# Calculated volume per atom, degree of spin polarisation near the Fermi level and net spin moment per atom of crystals that contain calcium

We collect here the volume per atom, degree of spin polarisation near the Fermi level and net spin moment per atom of 7 crystals that contain calcium. PBEsol calculations in the unnamed code provide every value.

```
crystal,structure,volume per atom (Å³),degree of spin polarisation (%),net moment per atom (μB)
CaMnBi2,P4/nmm,25.810,11,0.903
CaCo2P2,I4/mmm,13.580,29,0.211
Ca2VMnO6,P4/mmm,10.454,32,0.270
CaTiAsBr,Pmm2,22.442,71,0.436
Ca2VO4,I4/mmm,11.644,81,0.111
CaTiAsI,Pmm2,30.543,92,0.500
CaVAsBr,Pmm2,24.044,100,0.750
```

- Crystals with a larger net spin moment per atom tend to have a larger volume per atom as well.
- One exception involves CaMnBi2 and CaTiAsI. Although CaMnBi2 has the larger net spin moment per atom, with 0.903 μB against 0.500 μB, its volume per atom of 25.810 Å³ is smaller than that of CaTiAsI, 30.543 Å³.
- Ca2VO4 has the smallest net spin moment per atom of the set and CaMnBi2 the largest, with 0.111 μB and 0.903 μB.